### Point defects in crystals that contain boron: distance to the site's neighbours and gap between filled and empty levels

For 9 point defects in crystals that contain boron, distance to the site's neighbours and gap between filled and empty levels were computed with the unnamed plane-wave code at the r2SCAN+rVV10 level and are collected below.

| crystal | crystal structure | defect | mean distance to neighbours (Å) | gap between filled and empty levels (eV) |
|---|---|---|---|---|
| GaBO3 | R-3c | Ge-doped, cell of 40 atoms | 1.77 | 0.721 |
| Mg3BN3 | P6_3/mmc | In-doped, cell of 56 atoms | 1.92 | 1.577 |
| AlBO3 | R-3c | Zn-doped, cell of 40 atoms | 2.04 | 0.000 |
| B | R-3m | Mn-doped, cell of 48 atoms | 2.08 | 0.580 |
| BN | P-6m2 | 5.56% Au | 2.11 | 0.764 |
| AlBN2 | Pmc2_1 | Pb-doped, cell of 32 atoms | 2.17 | 0.411 |
| BP | zinc blende | In-doped, cell of 54 atoms | 2.31 | 1.097 |
| AlBAs2 | P-4m2 | 12.5% Si | 2.40 | 0.000 |
| CuBSe2 | I-42d | Ag-doped, cell of 40 atoms | 2.53 | 1.684 |

Among the 3 crystals that contain aluminium, the mean gap between filled and empty levels is 0.137 eV. For all others it is 1.071 eV. Across these crystals, distance to the site's neighbours does not follow gap between filled and empty levels in any evident way.